I calculated the degree of spin polarisation near the Fermi level, net spin moment per atom and volume per atom of 17 crystals that contain iron with r2SCAN+rVV10, using the unnamed code, and the values are collected below.

```
crystal      structure  degree of spin polarisation (%)  net moment per atom (μB)  volume per atom (Å³)
Fe2CoNi           Imm2                               63                     2.005                  11.2
FeNi         CsCl type                               78                     1.923                  11.4
Sr2TiFeO6       P4/mmm                               44                     0.380                  11.5
Fe7Ni2           P-31m                               57                     2.349                  11.6
Fe7Ni            Fm-3m                               73                     2.540                  11.8
Fe7Co            Fm-3m                               72                     2.669                  11.8
Fe7Cu            Fm-3m                               69                     2.417                  11.9
Mn2Fe2Ni5Pt       P4mm                               61                     1.753                  12.0
ThFe2H2         P6/mmm                               33                     0.870                  12.0
Fe4Co3Pd         Im-3m                               61                     2.278                  12.0
MnFe7            Fm-3m                               64                     2.915                  12.3
Fe7Ru            Fm-3m                               53                     2.656                  12.4
Fe2CoPt           Immm                               60                     2.070                  12.6
MnFe3Co2Pt2       Pmmm                               56                     2.179                  12.9
MnFe3Pd2Pt2       Pmmm                               44                     1.860                  14.0
Ga2Fe2Se5        P-3m1                               91                     0.889                  21.9
FeBr2        CdI2 type                              100                     1.333                  24.6
```

Across these crystals, the net spin moment per atom shows no clear dependence on the volume per atom. With a volume per atom of 11.9 Å³ for Fe7Cu and 12.0 Å³ for ThFe2H2, the two are close, yet the net spin moment per atom differs clearly: 2.417 μB against 0.870 μB.